The effective electron mass and band gap of 7 crystals of space group Pm-3m are shown below. They were computed with Quantum ESPRESSO 7.5 at the PBE level. All structures were first relaxed with PBEsol. The values were then calculated on these structures. The mean atomic mass is not a calculated result. It follows from the chemical formula.

| crystal | electron mass (mₑ) | band gap (eV) | mean atomic mass (u) |
|---|---|---|---|
| Mn4Te3Se | 0.25 | 0.30 | 85 |
| Mg3PCl3 | 0.35 | 2.36 | 30 |
| Sr3PCl3 | 0.43 | 1.58 | 57 |
| CsRb3H4 | 0.48 | 2.45 | 49 |
| Cs3RbH4 | 0.49 | 1.79 | 61 |
| BaSr3F8 | 0.52 | 6.71 | 46 |
| Ba3SrF8 | 0.66 | 6.62 | 54 |

The effective electron mass and the band gap tend to rise together. A larger effective electron mass usually goes with a larger band gap. The tendency does not hold for Sr3PCl3 and Mg3PCl3. The effective electron mass of Sr3PCl3 is larger: 0.43 mₑ against 0.35 mₑ. But its band gap is smaller: 1.58 eV against 2.36 eV. The mean effective electron mass is 0.54 mₑ for the 3 crystals that contain strontium. It is 0.39 mₑ for the rest. Ba3SrF8 has the largest effective electron mass in the table (0.66 mₑ). The smallest belongs to Mn4Te3Se (0.25 mₑ).